The table lists the mean nearest-neighbour distance, density of states near the Fermi level and work function of 17 films with (101) faces. All values come from calculations with PBE in VASP 6.6.1.

```
crystal         crystal structure                     film  mean nearest-neighbour distance (Å)  DOS within 0.2 eV of the Fermi level (states/eV per atom)  work function (eV)
ZnHgPd2(101)                    –   9 Å, Hg at the surface                                 2.65                                                       0.29               4.563
Al2Cu(101)                      –  10 Å, Cu at the surface                                 2.52                                                       0.41               4.520
PdPb2(101)                 I4/mcm                    9.1 Å                                 2.88                                                       0.59               3.920
CuO(101)                 P4_2/mmc                   10.2 Å                                 1.90                                                       0.62               5.453
TiSb2(101)                 I4/mcm                    6.6 Å                                 2.79                                                       0.69               4.353
Ta2Si(101)                 I4/mcm                    9.8 Å                                 2.59                                                       0.85               3.985
TiMo5(101)                 P4/mmm                    9.0 Å                                 2.62                                                       0.94               3.746
La2InNi2(101)              P4/mbm                    5.2 Å                                 2.55                                                       0.97               2.620
Sc2Co(101)                 I4/mcm                    4.2 Å                                 2.43                                                       1.14               3.210
Ta2Co(101)                 I4/mcm                    7.7 Å                                 2.49                                                       1.15               4.276
Ta2Ni(101)                 I4/mcm                    5.8 Å                                 2.54                                                       1.18               4.152
CoPt(101)                  P4/mmm                   13.1 Å                                 2.59                                                       1.19               5.180
Zr2Ni(101)                 I4/mcm                   10.2 Å                                 2.64                                                       1.20               3.544
Co2B(101)                  I4/mcm                    6.5 Å                                 2.04                                                       1.22               4.664
NiAgRu2(101)                    –   8 Å, Ag at the surface                                 2.55                                                       1.37               4.522
Ce2BiO2(101)               I4/mmm                    3.9 Å                                 2.40                                                       1.89               2.595
Pd3Pt5Rh2(101)                  –  11 Å, Rh at the surface                                 2.75                                                       1.93               5.428
```

In these crystals, the density of states near the Fermi level does not follow the work function in any clear way.